## Calculated band gap, ionisation energy and electron affinity of films that contain lithium

The table below lists band gap, ionisation energy and electron affinity for 9 films that contain lithium. All values were calculated at the PBE level with VASP. The input structures were relaxed with PBEsol prior to this work.

```
crystal	crystal structure	film	band gap (eV)	ionisation energy (eV)	electron affinity (eV)
Li2NbBiO6(11-20)	R-3	7.8 Å	1.08	6.982	5.90
LiScTe2(11-20)	R3m	9.2 Å	0.83	4.748	3.92
NaLiS2(010)	C2/m	11.4 Å	1.15	4.731	3.58
LiAuTe4(010)	P2/c	8.8 Å	0.67	4.242	3.58
LiGaO2(11-20)	R-3m	7.3 Å	2.46	5.790	3.33
LiAlF4(110)	–	9 Å, F at the surface	6.69	9.640	2.95
LiBeAs(100)	P4/nmm	14.9 Å	1.21	4.121	2.91
LiCuBrCl(11-20)	P3m1	7.8 Å	2.45	5.265	2.82
Li3AuS2(010)	Ibam	5.6 Å	2.45	4.304	1.86
```

Crystals with a larger band gap tend to have a smaller electron affinity, though not in every case. LiAlF4(110) and Li3AuS2(010) do not follow this tendency. LiAlF4(110) has the larger band gap (6.69 eV against 2.45 eV), but its electron affinity (2.95 eV) is larger than that of Li3AuS2(010) (1.86 eV). A further exception is Li2NbBiO6(11-20). Its band gap is larger than that of LiAuTe4(010) (1.08 eV against 0.67 eV), yet its electron affinity is larger (5.90 eV against 3.58 eV). Li2NbBiO6(11-20) has the largest electron affinity in this set (5.90 eV). The smallest value is that of Li3AuS2(010) (1.86 eV).